# Results for crystals that contain hafnium: density and volume per atom

The table below lists the density and volume per atom of 13 crystals that contain hafnium, calculated with PBEsol in VASP.

```
crystal            density (g/cm³)  volume per atom (Å³)
HfSiO4 (P2_1/c)                7.6                   9.9
ZrHfGeO6 (P3m1)                7.9                  10.2
HfNb2N3 (P-3m1)               10.5                  10.8
Hf2Ta3N5 (Amm2)               14.6                  11.0
Zr3Hf5C2N6 (Pm)               11.3                  11.7
Hf2SiC3 (Cm)                   9.8                  11.9
Hf3Ti5Si8 (Pmm2)               6.7                  15.5
HfPtSiP (P4/nmm)              11.5                  15.6
Hf4AlGaPt2 (Pmmm)             14.1                  17.6
HfTaRe (Imma)                 16.7                  18.1
Sr2ZrHfP4 (Imma)               5.4                  21.8
SrHf7 (Pmm2)                  12.1                  22.9
HfSnPb2S6 (Amm2)               6.0                  25.0
```

With 16.7 g/cm³, the density of HfTaRe is the highest in the table. That of Sr2ZrHfP4, 5.4 g/cm³, is the lowest. The volume per atom and the density show no clear relation in this table. The density of a crystal equals its mean atomic mass divided by its volume per atom. With the mass in u and the volume in Å³, multiplying by 1.6605 gives the density in g/cm³. Hf3Ti5Si8 and HfPtSiP differ little in volume per atom (15.5 Å³ and 15.6 Å³) but markedly in density (6.7 g/cm³ and 11.5 g/cm³).